A table of films with (110) faces with their density of states near the Fermi level and work function

The table below lists the density of states near the Fermi level and work function of 8 films with (110) faces, as calculated with LDA in VASP 6.6.1. Before these calculations, the structures were relaxed with a different method, PBEsol.

```
crystal	crystal structure	film	DOS within 0.2 eV of the Fermi level (states/eV per atom)	work function (eV)
RuSi(110)	CsCl type	8.2 Å	0.49	5.201
Fe2NiPt(110)	Pmmm	6.3 Å	0.97	5.403
MgZr2Hf2Zn(110)	–	9 Å, Mg at the surface	1.04	4.274
AlIr(110)	CsCl type	10.6 Å	0.32	5.311
LiPd2Ge(110)	Heusler	8.5 Å	0.39	4.505
NbVN2(110)	Cmc2_1	3.9 Å	0.90	3.293
HfW(110)	CsCl type	14.0 Å	1.41	4.588
Mn2CoNi(110)	P4/mmm	8.1 Å	1.22	4.993
```

Among these crystals, HfW(110) has the highest density of states near the Fermi level and AlIr(110) the lowest. No clear tendency links the work function with the density of states near the Fermi level in this set of crystals. The work function hardly distinguishes LiPd2Ge(110) (4.505 eV) from HfW(110) (4.588 eV). The density of states near the Fermi level, however, does: 0.39 states/eV per atom for LiPd2Ge(110), 1.41 states/eV per atom for HfW(110).